This memo covers 11 crystals that contain silicon. Their density and volume per atom were calculated with CP2K using rev-vdW-DF2, and the results are tabulated below. Mean atomic masses are taken from the formulae rather than from the calculations.

| crystal | mean atomic mass (u) | density (g/cm³) | volume per atom (Å³) |
|---|---|---|---|
| SiS2 (Ibam) | 30.7 | 2.1 | 24.169 |
| SiSeS (Ima2) | 46.4 | 2.9 | 26.550 |
| SiTe2 (I-42d) | 94.4 | 4.7 | 33.430 |
| NbSi2 (I4/mmm) | 49.7 | 5.5 | 14.938 |
| Zr4Si3Ge (P2/m) | 65.2 | 5.8 | 18.696 |
| ZrSiTe (P4/nmm) | 82.3 | 6.1 | 22.396 |
| SiGe4SnN8 (C2/m) | 39.2 | 6.1 | 10.650 |
| HfSiC2 (R3m) | 57.6 | 7.3 | 13.162 |
| Co4Si3Ge (R3) | 49.1 | 7.3 | 11.200 |
| W2SiGeO8 (Pmmm) | 49.7 | 8.1 | 10.164 |
| HfTaSi2 (P4/mmm) | 103.9 | 9.6 | 17.911 |

For volume per atom, the extremes are SiTe2 at 33.430 Å³ and W2SiGeO8 at 10.164 Å³, the former being the largest and the latter the smallest in the table. Broadly, volume per atom and density move in opposite directions: where the volume per atom is larger, the density is usually lower. Compare HfTaSi2 with SiGe4SnN8: volume per atom 17.911 Å³ against 10.650 Å³, density 9.6 g/cm³ against 6.1 g/cm³. Here the larger volume per atom comes with a higher density, contrary to the tendency. HfTaSi2 is the denser of the two despite its larger volume per atom, because its atoms are heavier on average: 103.9 u against 39.2 u for SiGe4SnN8. The 4 crystals that contain germanium have a mean volume per atom of 12.678 Å³, against 21.794 Å³ for the remainder.